### Calculated mean nearest-neighbour distance and layer spacing for sheets that contain molybdenum

We start from 9 sheets that contain molybdenum. For each of them the table gives the mean nearest-neighbour distance and layer spacing, calculated at the MACE-MPA-0+D3(BJ) level with MACE 0.3.16.

| crystal | form | mean nearest-neighbour distance (Å) | layer spacing (Å) |
|---|---|---|---|
| MoS2 | 3 layers | 2.41 | 6.07 |
| WMo2S6 | 2 layers | 2.40 | 6.12 |
| WMoS4 | 2 layers | 2.40 | 6.17 |
| Mo2SeS3 | 3 layers | 2.43 | 6.18 |
| WMoSeS3 | 2 layers | 2.42 | 6.26 |
| Mo3Se2S4 | 2 layers | 2.44 | 6.29 |
| WMoSe3S | 2 layers | 2.47 | 6.46 |
| MoTeS | turned 180°, S over Mo | 2.52 | 6.61 |
| MoSe2 | parallel, Se over Se | 2.53 | 6.96 |

Crystals with a larger layer spacing mostly have a larger mean nearest-neighbour distance as well, although this is a tendency rather than a strict rule. Compare WMoS4 with MoS2. Although WMoS4 has the larger layer spacing of the two (6.17 Å against 6.07 Å), its mean nearest-neighbour distance of 2.40 Å is smaller than the 2.41 Å of MoS2.